### Calculated Grüneisen parameter, formation energy and lattice parameter c for crystals of space group C2

The table below lists the Grüneisen parameter, formation energy and lattice parameter c of 6 crystals of space group C2, calculated with PET-OMAD-S in UPET.

```
crystal  Grüneisen parameter at 300 K  formation energy (eV/atom)  c (Å)
TeSe                             0.86                     −0.0198   7.34
TeSe5                            1.26                     −0.0047   7.11
Ta4AsP3                          1.51                     −0.9120   4.72
Ta3NbP4                          1.53                     −1.0488   4.69
Ta4As3P                          1.54                     −0.6961   4.81
TaNb3P4                          1.55                     −1.0841   4.69
```

There is a broad tendency for the Grüneisen parameter to move opposite to the lattice parameter c, so that a larger lattice parameter c mostly comes with a smaller Grüneisen parameter. Not every pair follows it, however. For Ta4As3P the lattice parameter c is 4.81 Å and for Ta4AsP3 it is 4.72 Å, so Ta4As3P has the larger lattice parameter c, but its Grüneisen parameter of 1.54 is larger than the 1.51 found for Ta4AsP3. At 1.55, the Grüneisen parameter of TaNb3P4 is the largest listed, whereas that of TeSe, at 0.86, is the smallest.